Calculated gap between filled and empty levels and maximum atomic spin moment of lead-doped crystals

Using GPAW with PBEsol, gap between filled and empty levels and maximum atomic spin moment were computed for 13 lead-doped crystals, and these values make up the table below.

| crystal | crystal structure | defect | gap between filled and empty levels (eV) | max. spin moment of an atom (μB) |
|---|---|---|---|---|
| CuCrO2 | C2/m | Pb-doped, cell of 32 atoms | 0.17 | 2.60 |
| LaYAl2O6 | R32 | Pb-doped, cell of 40 atoms | 0.18 | 0.24 |
| YAl5N6 | P3m1 | Pb-doped, cell of 36 atoms | 0.03 | 0.10 |
| ScAlIn2O6 | R3 | Pb-doped, cell of 40 atoms | 0.00 | 0.20 |
| Al5BN6 | R3 | Pb-doped, cell of 48 atoms | 0.00 | 0.13 |
| LiCl | R-3m | Pb-doped, +1% biaxial strain in the (111) plane, cell of 32 atoms | 0.00 | 0.18 |
| Ga2TeS2 | I4_1md | Pb-doped, cell of 30 atoms | 0.00 | 0.19 |
| Rb3InS3 | C2/m | Pb-doped, cell of 28 atoms | 0.07 | 0.13 |
| LiGaSeS | Pmn2_1 | Pb-doped, cell of 32 atoms | 0.00 | 0.18 |
| VOF | R-3m | Pb-doped, cell of 24 atoms | 0.00 | 1.82 |
| MnAlFe2 | Immm | Pb-doped, +0.75% biaxial strain in the (100) plane, cell of 32 atoms | 0.00 | 2.30 |
| NaHF2 | R-3m | Pb-doped, cell of 32 atoms | 0.48 | 0.20 |
| Al3InO6 | R3 | Pb-doped, cell of 40 atoms | 0.00 | 0.22 |

At the top of the range stands Pb-doped CuCrO2, with a maximum atomic spin moment of 2.60 μB. At the bottom stands Pb-doped YAl5N6, with 0.10 μB. Comparing maximum atomic spin moment with gap between filled and empty levels row by row, no consistent pattern appears.